Density and volume per atom for a set of crystals that contain silicon

Using UPET with PET-OMAD-S, we calculated the density and volume per atom of 11 crystals that contain silicon. Here are the numbers. The mean atomic mass in the table comes straight from the formula, not from the calculations.

```
crystal           mean atomic mass (u)  density (g/cm³)  volume per atom (Å³)
MgSiO3 (Cmcm)                    20.08              4.1                  8.19
Si5GeC4 (P3m1)                   26.11              3.5                 12.37
SiGeO4 (P-42_1m)                 27.45              5.3                  8.61
Zr3Si5C8 (P-4)                   31.89              4.3                 12.35
Nb4Si3C (Pm-3m)                  58.49              6.4                 15.19
NiIrSi4 (P4/mmm)                 60.54              7.1                 14.09
Sr3SiS (P3m1)                    64.60              3.3                 32.97
PdSi (Pmmn)                      67.25              8.0                 13.93
Pt2Si3 (P-3m1)                   94.88             10.0                 15.77
Au2SiP2 (Cmcm)                   96.79              8.4                 19.05
HfPdSi (Pnma)                   104.33             11.0                 15.77
```

The mean atomic mass and the volume per atom mostly move together here. A crystal with a higher mean atomic mass usually also has a larger volume per atom. For HfPdSi against Sr3SiS it works the other way: the higher mean atomic mass belongs to HfPdSi (104.33 u against 64.60 u), but the volume per atom of HfPdSi is smaller (15.77 Å³ against 32.97 Å³). We see this again when comparing PdSi with Nb4Si3C. The mean atomic mass is 67.25 u for PdSi and 58.49 u for Nb4Si3C, and the volume per atom is 13.93 Å³ and 15.19 Å³ respectively, so PdSi combines the higher mean atomic mass with the smaller volume per atom of the two. For the volume per atom, the range runs from 8.19 Å³ for MgSiO3 up to 32.97 Å³ for Sr3SiS.